Notes on Fermi velocity and mean nearest-neighbour distance in crystals that contain zinc

Below are 9 crystals that contain zinc with their Fermi velocity and mean nearest-neighbour distance. All values were calculated in VASP at the PBEsol level.

| crystal | mean Fermi velocity (×10⁵ m/s) | mean nearest-neighbour distance (Å) |
|---|---|---|
| Zn2PI (R-3m) | 5.7 | 2.615 |
| Zn2Pb (antifluorite) | 10.5 | 2.823 |
| TiZn2Co (P4/mmm) | 2.9 | 2.516 |
| ZnSiAs2 (R3m) | 4.3 | 2.362 |
| ZnIrAs2 (R3m) | 5.7 | 2.372 |
| LiZnAl (P4mm) | 9.1 | 2.737 |
| ZnNi (R-3m) | 4.3 | 2.495 |
| ZnAgN (half-Heusler) | 3.0 | 2.337 |
| ZnCoO2 (R-3m) | 1.4 | 2.112 |

The Fermi velocity broadly follows the mean nearest-neighbour distance: a larger mean nearest-neighbour distance usually comes with a higher Fermi velocity. Against the trend, TiZn2Co has a Fermi velocity of 2.9 ×10⁵ m/s, lower than the 4.3 ×10⁵ m/s of ZnSiAs2, even though its mean nearest-neighbour distance of 2.516 Å is larger than the 2.362 Å of ZnSiAs2. Zn2Pb has the largest mean nearest-neighbour distance, at 2.823 Å. ZnCoO2 has the smallest, at 2.112 Å.